Calculations with PET-MAD-S 1.6+D3(BJ) in UPET give the elastic constant C33 and maximum zone-centre phonon frequency without LO shift of 16 crystals that contain zinc. The table collects the results.

| crystal | structure | C33 (GPa) | max. phonon at Γ, no LO shift (cm⁻¹) |
|---|---|---|---|
| ZnMoN2 | P6_3/mmc | 505 | 752 |
| Zn3Be2SeS4 | R3m | 172 | 653 |
| Zn2CdHgS4 | R3m | 125 | 339 |
| Zn2TeSe | P3m1 | 111 | 214 |
| Zn7Se2S5 | I-4m2 | 100 | 340 |
| Zn4Te3Se | R3m | 98 | 223 |
| Zn2SeS | P-4m2 | 96 | 290 |
| ZnHgS2 | P-4m2 | 88 | 306 |
| Zn2NCl | P3m1 | 75 | 639 |
| Zn3Te2Se | I-4m2 | 75 | 208 |
| MgZnAsI | P3m1 | 41 | 365 |
| ZnSiPbSe4 | I-4 | 41 | 414 |
| ZnCdAsBr | R3m | 40 | 266 |
| ZnGePbSe4 | I-4 | 38 | 270 |
| ZnSnPbSe4 | I-4 | 33 | 228 |
| MgZnCl4 | P-4m2 | 17 | 412 |

For these crystals, the elastic constant C33 and the maximum zone-centre phonon frequency without LO shift appear to be unrelated. The mean maximum zone-centre phonon frequency without LO shift is 215 cm⁻¹ among the 3 crystals that contain tellurium. It is 406 cm⁻¹ among all other entries.